Below you will find 7 crystals that contain vanadium. Their mean nearest-neighbour distance, density and density of states near the Fermi level were calculated with PBEsol, and VASP was the program used. The mean atomic mass in the table is not a calculated result. It follows directly from the chemical formula.

```
crystal	mean nearest-neighbour distance (Å)	density (g/cm³)	mean atomic mass (u)	DOS within 0.2 eV of the Fermi level (states/eV per atom)
Ta4VN5 (P-6m2)	2.1781	13.68	84.48	0.07
TaVSi4 (Amm2)	2.4835	6.91	57.37	0.56
V3Ge (Cu3Au type)	2.6489	7.12	56.36	1.18
V2Ni (antifluorite)	2.3870	6.37	53.53	1.80
NbVCN (P4/mmm)	2.1260	7.22	42.47	0.55
Ti4V2CN (P-3m1)	2.2513	5.23	39.92	1.14
MgVO3 (cubic perovskite)	2.0106	4.00	24.65	0.31
```

A quick scan shows that the mean nearest-neighbour distance ranges from 2.0106 Å for MgVO3 up to 2.6489 Å for V3Ge. Next, compare density of states near the Fermi level and mean nearest-neighbour distance. In this table, a higher density of states near the Fermi level usually goes along with a larger mean nearest-neighbour distance. Exceptions do occur, such as V2Ni compared with TaVSi4. With 1.80 states/eV per atom against 0.56 states/eV per atom, V2Ni has the higher density of states near the Fermi level, but its mean nearest-neighbour distance (2.3870 Å) is smaller than that of TaVSi4 (2.4835 Å).